For 12 crystals of two elements, the mean nearest-neighbour distance and density were calculated with PET-MAD-S 1.6+D3(BJ) in UPET and are given in the table. Mean atomic mass comes from the formula alone, not from the calculations.

\begin{tabular}{lrrr}
\hline
crystal & mean nearest-neighbour distance (Å) & mean atomic mass (u) & density (g/cm³) \\
\hline
BiSe (P-3m1) & 2.921 & 144 & 7.954 \\
AgI (P6\_3mc) & 2.871 & 117 & 6.079 \\
MgSe (P4\_2/mnm) & 2.544 & 52 & 3.172 \\
RuGe (P2\_13) & 2.425 & 87 & 10.171 \\
TiBr4 (P2/c) & 2.407 & 73 & 4.130 \\
Ga3Fe (P4\_2/mnm) & 2.341 & 66 & 7.186 \\
Hf3N4 (Fd-3m) & 2.097 & 84 & 10.806 \\
SnO2 (P6\_3mc) & 2.090 & 50 & 6.367 \\
AlN (WC type) & 2.049 & 20 & 3.995 \\
TiO2 (C222\_1) & 1.802 & 27 & 1.839 \\
AlH3 (R-3c) & 1.700 & 8 & 1.518 \\
HCl (I4mm) & 1.286 & 18 & 1.641 \\
\hline
\end{tabular}

Crystals with a higher mean atomic mass mostly have a higher density as well. Compare BiSe with Hf3N4: mean atomic mass 144 u against 84 u, density 7.954 g/cm³ against 10.806 g/cm³. The mean atomic mass of BiSe is higher, yet its density is lower. Although the atoms of BiSe are heavier, it is less dense than Hf3N4, since each atom occupies more volume, 30.1 Å³ against 13.0 Å³. One more exception: for AgI the mean atomic mass is higher than for Ga3Fe, 117 u compared with 66 u, but the density is lower, 6.079 g/cm³ compared with 7.186 g/cm³. More room per atom (32.1 Å³ for AgI, 15.3 Å³ for Ga3Fe) makes AgI the less dense of the two, even though its atoms are heavier. Of all entries, Hf3N4 has the highest density, at 10.806 g/cm³, and AlH3 the lowest, at 1.518 g/cm³.